## Crystals of two elements: formation energy, Drude plasma energy and Poisson's ratio

For 9 crystals of two elements, formation energy, Drude plasma energy and Poisson's ratio were calculated with PBE using SIESTA 5.4.2 and are tabulated below.

```
crystal,formation energy (eV/atom),Drude plasma energy (eV),Poisson's ratio
TaW (CsCl type),-0.10,7.9,0.3579
CuIr (WC type),0.13,6.1,0.3372
LiAg (CsCl type),-0.23,7.5,0.3359
AlIr (CsCl type),-0.96,4.3,0.3234
LuAu (CsCl type),-0.88,5.8,0.3188
CaPd (CsCl type),-0.70,4.8,0.3187
MgAu (CsCl type),-0.63,8.8,0.3125
LaH2 (fluorite),-0.70,3.9,0.2638
MoP (WC type),-0.67,5.4,0.2434
```

In most cases a crystal with a higher Drude plasma energy also has a higher formation energy. The trend does not hold for MgAu and CuIr. MgAu has the higher Drude plasma energy, 8.8 eV against 6.1 eV, but its formation energy is lower, -0.63 eV/atom against 0.13 eV/atom. MgAu has the highest Drude plasma energy (8.8 eV), LaH2 the lowest Drude plasma energy (3.9 eV).